### Films with (110) faces: band gap and ionisation energy

The following table holds 12 films with (110) faces. For each of them the band gap and ionisation energy were calculated with HSE06@PBE, and the program used was GPAW. The crystal structures used here had been relaxed beforehand with PBE.

| crystal | crystal structure | film | band gap (eV) | ionisation energy (eV) |
|---|---|---|---|---|
| PbTe(110) | rock salt | 4.6 Å | 1.63 | 5.1 |
| AlSb(110) | zinc blende | 11.0 Å | 1.14 | 5.2 |
| Si(110) | diamond | 3.9 Å, H-capped | 2.87 | 5.5 |
| SiC(110) | zinc blende | 10.8 Å, H-capped | 2.75 | 5.7 |
| CdTe(110) | zinc blende | 14.0 Å | 1.77 | 5.7 |
| ZnTe(110) | zinc blende | 8.7 Å | 2.50 | 5.7 |
| NaS2(110) | I-42d | 10.3 Å | 2.92 | 6.1 |
| GaAgSe2(110) | I-42d | 6.4 Å | 2.47 | 6.4 |
| LiI(110) | rock salt | 12.8 Å | 4.66 | 6.6 |
| ZnS(110) | zinc blende | 3.9 Å | 3.94 | 7.0 |
| Ga2O3(110) | C2/m | 6.0 Å | 3.89 | 8.6 |
| GeSnO4(110) | I4_1md | 9.4 Å | 3.06 | 9.3 |

The band gap is largest for LiI(110), at 4.66 eV, and smallest for AlSb(110), at 1.14 eV. In most of the table, the band gap grows with the ionisation energy, so that a higher ionisation energy tends to come with a larger band gap. GaAgSe2(110) and Si(110) go against this. Although GaAgSe2(110) has the higher ionisation energy of the two (6.4 eV and 5.5 eV), its band gap of 2.47 eV is smaller than the 2.87 eV of Si(110). Averaged over the 3 crystals that contain tellurium, the band gap is 1.97 eV, compared with 3.08 eV for the remaining crystals.